### Tabulated maximum atomic spin moment, gap between filled and empty levels and maximum atomic orbital moment for point defects in crystals that contain oxygen

The following table gives the calculated maximum atomic spin moment, gap between filled and empty levels and maximum atomic orbital moment of 10 point defects in crystals that contain oxygen. The calculations were carried out with r2SCAN+SOC in VASP. Prior to these calculations, the structures had been relaxed with r2SCAN.

```
crystal  crystal structure                      defect  max. spin moment of an atom (μB)  gap between filled and empty levels (eV)  max. orbital moment of an atom (μB)
ScTaO4                P2/c  Mo-doped, cell of 24 atoms                             0.807                                       0.5                                 0.05
LiNbO3                 R3c  Ca-doped, cell of 40 atoms                             0.680                                       1.2                                 0.00
BeO               wurtzite                     6.25% P                             0.355                                       1.1                                 0.00
RhBO3                 R-3c  Pt-doped, cell of 40 atoms                             0.477                                       0.0                                 0.09
LaAlO3                R-3c                      25% Ni                             0.969                                       0.0                                 0.04
NbPO5               P4/nmm  Sn-doped, cell of 28 atoms                             0.609                                       0.0                                 0.17
Ta2O5                 Cmmm                      25% Mo                             0.840                                       0.0                                 0.07
Mg2SiO4             Cmc2_1   B-doped, cell of 42 atoms                             0.538                                       1.3                                 0.00
SiO2                 I-42d                    12.5% Fe                             3.266                                       0.9                                 0.01
Cu2O                 Pn-3m  Ru-doped, cell of 24 atoms                             1.884                                       0.1                                 0.09
```

As a rule, though not without exceptions, the crystals with the larger maximum atomic orbital moments are those with the smaller gaps between filled and empty levels. An exception is provided by Ru-doped Cu2O and LaAlO3 with 25% Ni. The maximum atomic orbital moment is larger for Ru-doped Cu2O, at 0.09 μB compared with 0.04 μB, yet the gap between filled and empty levels of Ru-doped Cu2O is larger, at 0.1 eV compared with 0.0 eV.